Calculated density, volume per atom and formation energy of crystals of four elements

For 9 crystals of four elements, the density, volume per atom and formation energy were obtained from PBE calculations carried out with GPAW, and the results are collected in the following table.

| crystal | structure | density (g/cm³) | volume per atom (Å³) | formation energy (eV/atom) |
|---|---|---|---|---|
| Ge2BiSb3Se8 | C222 | 5.9 | 27.05 | -0.18 |
| Al2B2SbN3 | Amm2 | 3.4 | 14.49 | -0.16 |
| Cd2Sn2TeS3 | Pmmm | 5.8 | 24.65 | -0.37 |
| CoAuAs2S2 | P2_1 | 7.5 | 17.37 | -0.17 |
| ScInGeTe4 | Cccm | 5.8 | 30.44 | -0.45 |
| Cs4Ag2BiSb | Amm2 | 5.0 | 44.93 | -0.38 |
| Si5Ge3PbC3 | P3m1 | 4.8 | 17.27 | 0.49 |
| ZrTaAlC | P-6m2 | 8.2 | 15.73 | -0.66 |
| HfTaNb2C4 | P-6m2 | 9.1 | 13.57 | -0.54 |

At the upper end of the range of formation energies stands Si5Ge3PbC3 with 0.49 eV/atom, and at the lower end ZrTaAlC with -0.66 eV/atom. A higher density is usually accompanied by a lower formation energy in this table.

Not every crystal fits. CoAuAs2S2 has a higher density than Cs4Ag2BiSb (7.5 g/cm³ against 5.0 g/cm³), but a higher formation energy (-0.17 eV/atom against -0.38 eV/atom). Averaged over the 3 crystals that contain germanium, the formation energy is -0.05 eV/atom. For the remaining crystals the average is -0.38 eV/atom.